**Crystals of space group P3m1 that contain carbon, with calculated lattice parameter a, Young's modulus and transverse speed of sound**

The lattice parameter a, Young's modulus and transverse speed of sound listed here for 12 crystals of space group P3m1 that contain carbon are calculated values. We obtained them with MACE-MPA-0 in MACE.

| crystal | a (Å) | Young's modulus (GPa) | transverse speed of sound (km/s) |
|---|---|---|---|
| TiTaMoC3 | 3.1021 | 479.9 | 4.5 |
| HfTi2CN2 | 3.1173 | 432.1 | 4.6 |
| TaNbCrC3 | 3.1046 | 423.7 | 4.2 |
| TaWMo2C4 | 2.9204 | 402.1 | 3.6 |
| Nb4MoCN4 | 2.9480 | 361.1 | 4.1 |
| HfTiMo2CN3 | 2.9712 | 287.6 | 3.4 |
| TaVCN | 2.9451 | 270.9 | 3.1 |
| Ta2V3CN4 | 2.8967 | 236.1 | 3.0 |
| WSiC2 | 3.0845 | 215.8 | 3.2 |
| Si6GeSn2C7 | 3.2306 | 154.6 | 3.7 |
| Ta4GeSnC4 | 3.5479 | 69.4 | 1.6 |
| Ta4PtSnC4 | 3.5694 | 31.9 | 1.0 |

As a rule, the transverse speed of sound is higher where the Young's modulus is higher. This is a tendency, not a strict law. Compare TaVCN with Si6GeSn2C7. Although TaVCN has the higher Young's modulus (270.9 GPa, against 154.6 GPa), its transverse speed of sound of 3.1 km/s is lower than the 3.7 km/s of Si6GeSn2C7. HfTi2CN2 has the highest transverse speed of sound in the table, at 4.6 km/s. The lowest transverse speed of sound belongs to Ta4PtSnC4, at 1.0 km/s.